## Elastic constant C13 and bulk modulus of crystals that contain zirconium

For 9 crystals that contain zirconium we calculated the elastic constant C13 and bulk modulus with PBEsol, using the unnamed plane-wave code, and collected the results in the table below.

```
crystal             C13 (GPa)  bulk modulus (GPa)
Zr3AlIn2 (P4/mmm)          81               106.3
MgZr2P3Cl (P4/mmm)         29                95.4
K2ZrSb2S6 (P-3)            16                33.1
ZrNbRuC (P-6m2)           146               221.9
ZrHf2TaN4 (P3m1)          166               293.6
YZrN2 (R-3m)              126               219.9
ZrVSiC (P4/mmm)            56               171.6
ZrSn2N4 (R3m)             118               186.2
ZrHfSiC (P4/mmm)           59               160.9
```

Across the table, a higher bulk modulus tends to go with a higher elastic constant C13. ZrVSiC and Zr3AlIn2 are an example where the tendency fails: the bulk modulus of ZrVSiC is higher (171.6 GPa against 106.3 GPa), and still its elastic constant C13, 56 GPa, is lower than the 81 GPa found for Zr3AlIn2. On average, the elastic constant C13 is 137 GPa for the 3 crystals that contain nitrogen, and 64 GPa for the rest. ZrHf2TaN4 has the highest elastic constant C13 in the table, at 166 GPa. The lowest elastic constant C13 belongs to K2ZrSb2S6, at 16 GPa.